## Substitution energy and maximum atomic spin moment across phosphorus-doped crystals

This page collects the calculated substitution energy and maximum atomic spin moment of 11 phosphorus-doped crystals, obtained with r2SCAN in the unnamed plane-wave code.

```
crystal    crystal structure                     defect  substitution energy (eV)  max. spin moment of an atom (μB)
In2Ge2O7               Fd-3m  P-doped, cell of 44 atoms                     6.824                              0.29
Al2O3                   R-3c  P-doped, cell of 40 atoms                    10.828                              0.31
MgAl2O4                 Cmcm  P-doped, cell of 70 atoms                     9.981                              0.41
BaWO4                 I4_1/a  P-doped, cell of 24 atoms                     6.111                              0.41
LiNbO3                   R-3  P-doped, cell of 40 atoms                     6.696                              0.44
ZnTe                wurtzite  P-doped, cell of 36 atoms                     1.216                              0.47
GeO2                P4_12_12  P-doped, cell of 24 atoms                     4.419                              0.48
Ba2LaNbO6               C2/m  P-doped, cell of 40 atoms                     6.676                              0.50
GeNi2O4               spinel  P-doped, cell of 56 atoms                     5.360                              1.68
Mn3SnC                 Pm-3m  P-doped, cell of 40 atoms                     0.068                              3.55
MnCdSe2                   Cm  P-doped, cell of 32 atoms                     2.066                              4.30
```

The highest substitution energy belongs to P-doped Al2O3 at 10.828 eV, the lowest substitution energy to P-doped Mn3SnC at 0.068 eV. Where the maximum atomic spin moment is larger, the substitution energy is usually lower. Compare P-doped GeNi2O4 and P-doped ZnTe: the maximum atomic spin moment of P-doped GeNi2O4 is larger (1.68 μB against 0.47 μB), but its substitution energy is higher (5.360 eV against 1.216 eV). Each defect is neutral, and its energy counts atoms as exchanged with the pure elements.